Calculated values for crystals of space group P3m1 that contain sulfur: elastic constant C33 and lattice parameter a

The table that follows gives calculated values of elastic constant C33 and lattice parameter a for 7 crystals of space group P3m1 that contain sulfur. All calculations were run in SevenNet with SevenNet-l3i5.

\begin{tabular}{lrr}
\hline
crystal & C33 (GPa) & a (Å) \\
\hline
Hg2SeS & 71 & 4.3395 \\
Cd5PbSe3S3 & 70 & 4.3376 \\
Cd5HgSe3S3 & 79 & 4.3026 \\
Cd2SeS & 80 & 4.2928 \\
Mg2Cd2SeS3 & 80 & 4.1650 \\
Zn2SeS & 114 & 3.9528 \\
MnZnSO & 90 & 3.7019 \\
\hline
\end{tabular}

Broadly speaking, elastic constant C33 and lattice parameter a move in opposite directions: the crystals whose elastic constant C33 is higher mostly show a smaller lattice parameter a. The tendency is not without exceptions. Thus Hg2SeS has a higher elastic constant C33 than Cd5PbSe3S3 (71 GPa against 70 GPa), yet its lattice parameter a is larger: 4.3395 Å compared with 4.3376 Å.

Of the crystals listed, 4 contain cadmium. Their mean lattice parameter a is 4.2745 Å, against 3.9981 Å for the remainder. A clear trend appears in Zn2SeS 3.9528 Å, Cd2SeS 4.2928 Å, Hg2SeS 4.3395 Å: with each step down the group, the lattice parameter a increases. Not all of these crystals need exist outside of calculation. Results of this kind leave open whether they can be made.